# Log entry: formation energy, phonon-limited resistivity at 300 K, density and Fermi velocity of crystals that contain zinc

The numbers in this table are calculated, not measured: formation energy, phonon-limited resistivity at 300 K, density and Fermi velocity for 9 crystals that contain zinc, from r2SCAN runs in the unnamed code.

| crystal | structure | formation energy (eV/atom) | resistivity from phonons at 300 K (μΩ cm) | density (g/cm³) | mean Fermi velocity (×10⁵ m/s) |
|---|---|---|---|---|---|
| Mg2Zn | antifluorite | 0.0567 | 5.56 | 2.9 | 9.6 |
| LiZn | Fd-3m | -0.2074 | 7.26 | 4.2 | 10.7 |
| ZnNiSb | half-Heusler | -0.2389 | 7.71 | 8.0 | 8.9 |
| ZnIn2 | fluorite | -0.0060 | 8.44 | 7.0 | 13.5 |
| Zn3Pt | P-6m2 | -0.2185 | 9.11 | 11.2 | 8.0 |
| MgScZn2 | Heusler | -0.3356 | 9.82 | 4.8 | 7.7 |
| MgZnSn | half-Heusler | -0.1229 | 14.57 | 5.3 | 9.0 |
| ZnPt3 | Cu3Au type | -0.3626 | 14.99 | 18.3 | 4.6 |
| Zn2InN | R-3m | 0.1413 | 40.35 | 7.2 | 5.9 |

Roughly speaking, phonon-limited resistivity at 300 K runs against Fermi velocity: a higher Fermi velocity mostly goes with a lower phonon-limited resistivity at 300 K. ZnIn2 and Mg2Zn don't fit this. The Fermi velocity of ZnIn2 is higher (13.5 ×10⁵ m/s vs. 9.6 ×10⁵ m/s), but its phonon-limited resistivity at 300 K of 8.44 μΩ cm is higher than the 5.56 μΩ cm of Mg2Zn. MgZnSn also goes against the trend when compared with Zn3Pt. It has the higher Fermi velocity, 9.0 ×10⁵ m/s to 8.0 ×10⁵ m/s, and still its phonon-limited resistivity at 300 K of 14.57 μΩ cm is higher than the 9.11 μΩ cm found for Zn3Pt.